## Minimum direct gap and volume per atom for crystals that contain germanium

The minimum direct gap and volume per atom below were calculated for 7 crystals that contain germanium with PBE+D3, using Quantum ESPRESSO 7.5.

```
crystal             minimum direct gap (eV)  volume per atom (Å³)
GeO2 (rutile)                          1.39                  9.63
GeO2 (I4_1/amd)                        2.75                 10.70
GeSiC2 (P-4m2)                         1.87                 11.20
Ge2CO2 (I-4m2)                         1.45                 12.39
Na2ZnGeO4 (C222_1)                     2.79                 13.66
GeO2 (P3_121)                          3.36                 13.82
GeS2 (P4_2/nmc)                        1.26                 22.85
```

In this table, minimum direct gap and volume per atom show no clear relation. Minimum direct gap ranges from 1.26 eV for GeS2 to 3.36 eV for GeO2 (P3_121).